Below are the calculated volume per atom, formation energy and effective hole mass of 11 crystals that contain lanthanum. All values were obtained with PBE in VASP 6.6.1.

\begin{tabular}{lrrr}
\hline
crystal & volume per atom (Å³) & formation energy (eV/atom) & hole mass (mₑ) \\
\hline
Cs2LaLuS4 (C2/m) & 30.570 & -1.8367 & 0.678 \\
LaY3B4O12 (R32) & 12.910 & -3.1118 & 1.892 \\
LaScPbO4 (I4mm) & 15.118 & -2.7637 & 0.880 \\
La2TiPbO6 (I4/m) & 14.927 & -2.6841 & 0.565 \\
LaYSc2O6 (P4/mmm) & 13.255 & -3.2064 & 0.712 \\
LaZrAlPbO6 (F-43m) & 12.716 & -2.8291 & 0.907 \\
LaBeSbO (P4/nmm) & 20.003 & -1.6784 & 0.273 \\
NaLaZrHfO6 (I-4) & 13.635 & -3.2342 & 1.270 \\
LaYScSbO6 (R3) & 15.010 & -2.8527 & 4.077 \\
La2ScFeO6 (R-3) & 12.555 & -2.9095 & 1.136 \\
LiLaZrHfO6 (I-4) & 13.440 & -3.2048 & 1.163 \\
\hline
\end{tabular}

In most cases, a larger effective hole mass goes with a lower formation energy. LaYScSbO6 and LaYSc2O6 run against this tendency: LaYScSbO6 has the larger effective hole mass (4.077 mₑ against 0.712 mₑ), yet its formation energy is higher (-2.8527 eV/atom against -3.2064 eV/atom). LaBeSbO shows the highest formation energy, -1.6784 eV/atom, while NaLaZrHfO6 shows the lowest formation energy, -3.2342 eV/atom. Crystals that contain zirconium, 3 in number, average a formation energy of -3.0894 eV/atom. The rest average -2.6304 eV/atom.

Some of these crystals exist only on paper, and calculations of this type do not tell whether all of them can be made.